Density of states near the Fermi level and volume per atom for a set of crystals that contain antimony

We calculated the density of states near the Fermi level and volume per atom of 11 crystals that contain antimony with r2SCAN. The calculations used the unnamed code. The table gives the results.

```
crystal           DOS within 0.2 eV of the Fermi level (states/eV per atom)  volume per atom (Å³)
NiCuPdSb (Pmmm)                                                        0.66                 14.41
In2AuSb3 (Imm2)                                                        0.43                 33.06
AuSb4 (C2/c)                                                           0.46                 27.77
InSb (CsCl type)                                                       0.55                 26.95
NiSnSb (Pmn2_1)                                                        0.29                 20.78
InCuAuSb (P3m1)                                                        0.30                 20.70
In2Au2PdSb (R3m)                                                       0.40                 22.64
Ti3Sb (P6_3/mmc)                                                       1.32                 17.59
AlBSb2 (P3m1)                                                          0.04                 23.60
Sc2Sb (P4/nmm)                                                         0.85                 23.16
Ga3Sb2P (P3m1)                                                         0.03                 25.90
```

In this table, volume per atom and density of states near the Fermi level show no clear relation. The volume per atom ranges from 14.41 Å³ for NiCuPdSb to 33.06 Å³ for In2AuSb3. Whether every crystal here can be made is not settled by these calculations. Some are hypothetical.